# Calculated mean nearest-neighbour distance, density of states near the Fermi level, work function and surface energy of films with (100) faces

Each row of the table is one of 11 films with (100) faces. The columns give the mean nearest-neighbour distance, density of states near the Fermi level, work function and surface energy. All entries were obtained with PBEsol in GPAW.

```
crystal          crystal structure    film  mean nearest-neighbour distance (Å)  DOS within 0.2 eV of the Fermi level (states/eV per atom)  work function (eV)  surface energy (J/m²)
W2MoSi6(100)                  C2/m   5.9 Å                                 2.43                                                       0.47                 5.0                   2.74
PdPtSiGe(100)               Pmn2_1   8.9 Å                                 2.41                                                       0.42                 4.8                   1.55
CoPdSiGe(100)                 P2_1   4.7 Å                                 2.33                                                       0.57                 4.8                   1.10
TaNbAsP(100)                  Imm2   5.0 Å                                 2.48                                                       0.72                 4.7                   2.71
CuAuBi(100)                 P4/nmm  10.5 Å                                 2.69                                                       0.37                 4.6                   0.77
TiCoSiGe(100)               Pmn2_1   7.6 Å                                 2.37                                                       0.78                 4.5                   1.63
Ta3Ga2(100)                 P4/mbm  10.3 Å                                 2.60                                                       0.67                 4.5                   2.92
TiTaSi2Ge2(100)                 C2   4.3 Å                                 2.55                                                       0.49                 4.4                   1.65
ScAu2(100)                  I4/mmm   3.5 Å                                 2.68                                                       0.81                 4.4                   1.70
Hf3Si2(100)                 P4/mbm  10.5 Å                                 2.60                                                       0.87                 3.9                   2.60
RbMnSb(100)                 P4/nmm  11.5 Å                                 2.93                                                       0.73                 2.5                   0.41
```

The density of states near the Fermi level ranges from 0.37 states/eV per atom for CuAuBi(100) to 0.87 states/eV per atom for Hf3Si2(100). The table shows a tendency. A larger work function usually comes with a lower density of states near the Fermi level. An exception appears with TaNbAsP(100) and TiTaSi2Ge2(100). With 4.7 eV, TaNbAsP(100) has the larger work function, while TiTaSi2Ge2(100) has 4.4 eV. The density of states near the Fermi level of TaNbAsP(100), 0.72 states/eV per atom, is higher than the 0.49 states/eV per atom of TiTaSi2Ge2(100). A further counterexample is CoPdSiGe(100) compared with CuAuBi(100). The work function of CoPdSiGe(100) is 4.8 eV. The work function of CuAuBi(100) is 4.6 eV. Even so, the density of states near the Fermi level of CoPdSiGe(100) is higher: 0.57 states/eV per atom for CoPdSiGe(100) against 0.37 states/eV per atom for CuAuBi(100).